### Point defects in crystals that contain chlorine, with calculated maximum gap near the Fermi level and distance to the site's neighbours

The following 16 point defects in crystals that contain chlorine were calculated with PBE in VASP, and the table reports their maximum gap near the Fermi level and distance to the site's neighbours.

```
crystal,crystal structure,defect,max. gap near the Fermi level (eV),mean distance to neighbours (Å)
AgCl,rock salt,6.25% Hg,0.237,2.9935
DyBi2ClO4,P4/mmm,"Zn-doped, cell of 32 atoms",0.246,2.0365
CoIrCl6,–,"Mo-doped, sheet, cell of 32 atoms",0.643,2.4223
Ag4Br3Cl,Pm-3m,"Li-doped, cell of 32 atoms",0.713,2.8067
Li5PCl2,P2/m,"Na-doped, cell of 32 atoms",1.666,2.7382
HfNCl,–,"Zr-doped, sheet, cell of 24 atoms",2.296,2.1456
CsRbCl2O6,R3m,"I-doped, cell of 30 atoms",4.430,1.8237
FeH4Cl2O2,C2/m,25% N,0.232,1.0224
TiCl3,–,"Pb-doped, sheet, cell of 32 atoms",1.668,2.8377
Li2BrCl,P4/mmm,"Ca-doped, cell of 32 atoms",5.005,2.8176
TlCl,rock salt,"S-doped, cell of 32 atoms",2.110,3.0867
Zr2BrN2Cl,–,"V-doped, sheet, cell of 24 atoms",1.231,1.9579
PbICl,Pnma,"S-doped, cell of 24 atoms",2.518,2.8232
Na6BrCl5,Cmmm,"Li-doped, cell of 24 atoms",4.826,2.7581
CsAuCl3,I4/mmm,"Zn-doped, cell of 30 atoms",1.413,2.4257
H3ClO,–,"S-doped, sheet, cell of 20 atoms",5.610,1.4195
```

In this set of crystals, the maximum gap near the Fermi level shows no clear dependence on the distance to the site's neighbours. The maximum gap near the Fermi level is largest for S-doped H3ClO and smallest for FeH4Cl2O2 with 25% N, with values of 5.610 eV and 0.232 eV respectively. Pb-doped TiCl3 and Ca-doped Li2BrCl have nearly the same distance to the site's neighbours (2.8377 Å and 2.8176 Å) but clearly different maximum gaps near the Fermi level (1.668 eV and 5.005 eV).